The table lists the maximum atomic spin moment, degree of spin polarisation near the Fermi level and density of states near the Fermi level of 7 crystals that contain oxygen, calculated with LAK in VASP. Before these calculations, the structures had been relaxed using PBEsol.

```
crystal            max. spin moment of an atom (μB)  degree of spin polarisation (%)  DOS within 0.2 eV of the Fermi level (states/eV per atom)
SrFeO2 (P4/mmm)                               3.436                            63.20                                                      0.267
Ti2CoNiO6 (R3)                                2.665                           100.00                                                      0.688
Sc2CrN2O2 (P-6m2)                             1.941                            42.27                                                      0.123
VInO3 (R3c)                                   1.838                            99.95                                                      0.074
Ir2Pb2O5 (P4/mmm)                             0.973                            66.74                                                      0.300
TaRuPb2O6 (Pmm2)                              0.754                            98.40                                                      0.205
Sr2RhO4 (I4/mmm)                              0.636                            89.78                                                      0.299
```

SrFeO2 has the largest maximum atomic spin moment in the table, at 3.436 μB, while Sr2RhO4 has the smallest, at 0.636 μB. The degree of spin polarisation near the Fermi level shows no obvious dependence on the maximum atomic spin moment across the table.